**Density, Young's modulus and maximum zone-centre phonon frequency without LO shift for a set of crystals of space group Imm2 that contain arsenic**

This table gives calculated values of density, Young's modulus and maximum zone-centre phonon frequency without LO shift for 12 crystals of space group Imm2 that contain arsenic. The calculations were done with PET-OMAD-S in UPET.

| crystal | density (g/cm³) | Young's modulus (GPa) | max. phonon at Γ, no LO shift (cm⁻¹) |
|---|---|---|---|
| Ta2AsP | 11.94 | 254.80 | 382 |
| Ta2Nb4AsP5 | 8.44 | 243.35 | 385 |
| Nb2AsP | 7.39 | 218.03 | 361 |
| Ga3As2P | 4.95 | 98.86 | 351 |
| Al5SbAs4 | 3.85 | 87.20 | 357 |
| GaIn2As2N | 6.00 | 83.69 | 490 |
| Al3GaInAs5 | 4.45 | 83.66 | 374 |
| AlGa2SbAs2 | 4.91 | 83.19 | 348 |
| Al4GaIn2As7 | 4.55 | 81.04 | 355 |
| In3As2P | 5.33 | 70.04 | 309 |
| Al2InSb2As | 4.70 | 67.82 | 332 |
| In3SbAsP | 5.42 | 59.35 | 286 |

The maximum zone-centre phonon frequency without LO shift ranges from 286 cm⁻¹ for In3SbAsP up to 490 cm⁻¹ for GaIn2As2N. As a rule, crystals with a higher Young's modulus also have a higher maximum zone-centre phonon frequency without LO shift, though there are exceptions. Compared with GaIn2As2N, Nb2AsP has the higher Young's modulus (218.03 GPa against 83.69 GPa), yet its maximum zone-centre phonon frequency without LO shift of 361 cm⁻¹ is lower than the 490 cm⁻¹ of GaIn2As2N. Compare GaIn2As2N with AlGa2SbAs2. Their Young's modulus is almost identical, at 83.69 GPa and 83.19 GPa, yet the maximum zone-centre phonon frequency without LO shift is 490 cm⁻¹ for GaIn2As2N and 348 cm⁻¹ for AlGa2SbAs2.